# Table of Debye temperature, elastic constant C11 and density for crystals of space group P3m1 that contain copper

The table covers 7 crystals of space group P3m1 that contain copper. Their Debye temperature, elastic constant C11 and density were obtained from calculations with SevenNet-0 in SevenNet.

| crystal | elastic Debye temperature (K) | C11 (GPa) | density (g/cm³) |
|---|---|---|---|
| Al3NiCu | 374.0 | 171.4 | 4.7 |
| Al2NiCu | 366.1 | 186.2 | 5.4 |
| CoNiCu | 353.7 | 268.8 | 8.9 |
| Zn2CuO3 | 332.4 | 170.7 | 5.5 |
| Al2CuIr | 269.7 | 141.9 | 8.9 |
| Al3CuPt | 262.6 | 166.5 | 7.2 |
| Al2CuPt | 216.2 | 142.2 | 8.6 |

Crystals with a higher Debye temperature tend to have a higher elastic constant C11 as well. Al3NiCu has a higher Debye temperature than CoNiCu, 374.0 K against 353.7 K, but a lower elastic constant C11, 171.4 GPa against 268.8 GPa. This runs against the trend. Crystals that contain nickel, 3 in total, average 364.6 K in Debye temperature. The remaining crystals average 270.2 K. The highest Debye temperature belongs to Al3NiCu and the lowest Debye temperature to Al2CuPt.